We start from a table of 10 point defects in crystals that contain zinc. For each one it gives the outward shift of the neighbours, defect formation energy and gap between filled and empty levels, as calculated with PBE in the unnamed plane-wave code.

| crystal | crystal structure | defect | mean outward shift of neighbours (Å) | defect formation energy (eV) | gap between filled and empty levels (eV) |
|---|---|---|---|---|---|
| MgZn5S6 | Cm | S vacancy (site 4 of 6), cell of 35 atoms | −0.21 | 3.64 | 2.133 |
| MgZn5O6 | Cm | O vacancy (site 3 of 6), cell of 35 atoms | −0.14 | 4.13 | 1.678 |
| MgZn3Hg2S6 | Cm | S vacancy (site 5 of 6), cell of 23 atoms | −0.13 | 1.58 | 1.238 |
| Mg4Zn3O7 | C2/m | O vacancy (site 4 of 4), cell of 55 atoms | −0.06 | 4.89 | 1.820 |
| Zn3Be2Te3Se2 | R3m | Be vacancy (next to 1 Se and 3 Te), cell of 29 atoms | 0.01 | 2.25 | 0.000 |
| Mg2ZnCdTe4 | P1 | Mg-on-Zn antisite (site 2 of 2), cell of 32 atoms | 0.10 | −0.92 | 1.482 |
| Zn2GeSnN4 | Pc | Zn vacancy (site 2 of 2), cell of 31 atoms | 0.16 | 4.82 | 0.000 |
| ZnCr2O4 | I4_1/amd | Cr vacancy, cell of 27 atoms | 0.18 | 4.06 | 0.000 |
| Ba3Nb2ZnO9 | P-3m1 | Nb vacancy, cell of 29 atoms | 0.23 | 15.49 | 0.000 |
| ZnAl6SiN8 | Pm | Zn-on-N antisite (site 5 of 6), cell of 32 atoms | 0.33 | 9.44 | 0.263 |

A mean gap between filled and empty levels of 1.670 eV is found for the 5 crystals that contain magnesium, and one of 0.053 eV for the rest. Crystals with a larger outward shift of the neighbours mostly have a smaller gap between filled and empty levels. Not every pair follows this. Although the Zn-on-N antisite in ZnAl6SiN8 has a larger outward shift of the neighbours than the Be vacancy in Zn3Be2Te3Se2 (0.33 Å against 0.01 Å), its gap between filled and empty levels is larger (0.263 eV against 0.000 eV). The defects are neutral, and their energies are for atoms exchanged with the pure elements.